Maximum zone-centre phonon frequency without LO shift, density and volume per atom for crystals of space group P-3m1

The table lists 8 crystals of space group P-3m1 with their maximum zone-centre phonon frequency without LO shift, density and volume per atom, calculated with r2SCAN+rVV10 in the unnamed code.

| crystal | max. phonon at Γ, no LO shift (cm⁻¹) | density (g/cm³) | volume per atom (Å³) |
|---|---|---|---|
| Sr2Bi2Te5 | 139.4 | 6.2 | 36.91 |
| Mg2Bi2Te5 | 303.0 | 5.9 | 34.63 |
| Pt2SnS6 | 368.4 | 6.4 | 20.14 |
| Ca2Bi2Te5 | 202.2 | 6.0 | 35.16 |
| Ba2Bi2Te5 | 108.9 | 6.3 | 38.91 |
| Zr3HfSe8 | 259.9 | 5.9 | 25.53 |
| TiSnS4 | 379.0 | 3.8 | 21.28 |
| W2SeS3 | 436.7 | 8.0 | 18.73 |

No tendency linking the density to the volume per atom can be made out from these values. For each crystal the density is the mean atomic mass divided by the volume per atom. Expressed in u and Å³, this ratio is converted to g/cm³ by multiplying by 1.6605.